The table lists the band gaps of 10 crystals of space group Pnma, calculated with rSCAN in VASP 6.6.1. The structures used here come from an earlier relaxation with PBEsol. The column for mean atomic mass is derived from the formula alone.

```json
[
  {"crystal": "SrCO3", "band gap (eV)": 4.98, "mean atomic mass (u)": 30},
  {"crystal": "RbSrI3", "band gap (eV)": 4.03, "mean atomic mass (u)": 111},
  {"crystal": "RbCaI3", "band gap (eV)": 3.85, "mean atomic mass (u)": 101},
  {"crystal": "CdSeO3", "band gap (eV)": 3.79, "mean atomic mass (u)": 48},
  {"crystal": "NbPO5", "band gap (eV)": 2.76, "mean atomic mass (u)": 29},
  {"crystal": "SnPbO3", "band gap (eV)": 2.01, "mean atomic mass (u)": 75},
  {"crystal": "YNi", "band gap (eV)": 0.00, "mean atomic mass (u)": 74},
  {"crystal": "NiSi", "band gap (eV)": 0.00, "mean atomic mass (u)": 43},
  {"crystal": "FeP", "band gap (eV)": 0.00, "mean atomic mass (u)": 43},
  {"crystal": "PtSi", "band gap (eV)": 0.00, "mean atomic mass (u)": 112}
]
```

RbSrI3 and PtSi are close in mean atomic mass, at 111 u and 112 u, yet their band gap differs markedly, 4.03 eV for RbSrI3 and 0.00 eV for PtSi. In this set, knowing the mean atomic mass gives no useful indication of the band gap. Averaged over the 4 crystals that contain oxygen, the band gap is 3.38 eV, against 1.31 eV for the rest.